The table lists change in volume per atom and distance to the site's neighbours for 7 point defects in crystals that contain silicon, calculated with SevenNet-l3i5 in SevenNet.

<table>
<tr><th>crystal</th><th>crystal structure</th><th>defect</th><th>change in volume (%)</th><th>mean distance to neighbours (Å)</th></tr>
<tr><td>BaMg2Zn2Si3</td><td>P-4m2</td><td>Hf-doped, cell of 32 atoms</td><td>-4.676</td><td>3.3125</td></tr>
<tr><td>ZrSiS</td><td>Cmme</td><td>Se-doped, +1.6% biaxial strain in the (110) plane, cell of 24 atoms</td><td>0.591</td><td>2.7654</td></tr>
<tr><td>Si3GeSn4</td><td>Pm</td><td>25% Sb</td><td>1.148</td><td>2.7202</td></tr>
<tr><td>Si7Ge</td><td>Amm2</td><td>As-doped, cell of 32 atoms</td><td>-0.051</td><td>2.4584</td></tr>
<tr><td>VCoSi</td><td>half-Heusler</td><td>12.5% Ti</td><td>0.686</td><td>2.3848</td></tr>
<tr><td>Ni2SiO4</td><td>spinel</td><td>Bi-doped, cell of 28 atoms</td><td>7.537</td><td>2.3017</td></tr>
<tr><td>SiGe5N8</td><td>F-43m</td><td>S-doped, cell of 28 atoms</td><td>5.010</td><td>2.2914</td></tr>
</table>

Hf-doped BaMg2Zn2Si3 has the largest distance to the site's neighbours, 3.3125 Å. S-doped SiGe5N8 has the smallest, 2.2914 Å. In most pairs of crystals, the one with the larger distance to the site's neighbours has the smaller change in volume per atom. The tendency does not hold for Se-doped ZrSiS and As-doped Si7Ge. Despite a larger distance to the site's neighbours (2.7654 Å against 2.4584 Å), Se-doped ZrSiS has a larger change in volume per atom, 0.591 % against -0.051 %.